This table covers 9 crystals that contain barium. Its columns hold the band gaps, which we obtain from HSE06@PBE calculations in GPAW. All structures here are relaxed beforehand with PBE. We obtain the mean atomic mass from the formula alone, not from the calculations.

| crystal | mean atomic mass (u) | band gap (eV) |
|---|---|---|
| BaCNClO (P2_1/m) | 43.0 | 6.750 |
| Ba2TeO (P3m1) | 104.6 | 1.962 |
| BaSrF4 (R-3m) | 50.2 | 8.577 |
| BaSrZrHfO6 (P2/m) | 59.1 | 5.146 |
| BaSn2PbO6 (P4_2/mcm) | 67.8 | 2.253 |
| BaHf2SnO6 (Pmm2) | 70.9 | 4.214 |
| BaSn3Pb2O9 (P4/mmm) | 70.1 | 2.420 |
| BaHfAl2O6 (Imm2) | 46.6 | 5.711 |
| Ba4HgSnS6 (P-3m1) | 88.4 | 1.491 |

The band gap is largest for BaSrF4 and smallest for Ba4HgSnS6: 8.577 eV against 1.491 eV. The band gap and the mean atomic mass mostly move in opposite directions in this table. The tendency fails for BaHf2SnO6 against BaSn2PbO6: the band gap of BaHf2SnO6 is larger (4.214 eV versus 2.253 eV), and still its mean atomic mass is higher (70.9 u versus 67.8 u). If we take the 4 crystals that contain tin, their band gap averages 2.595 eV. The rest average 5.629 eV.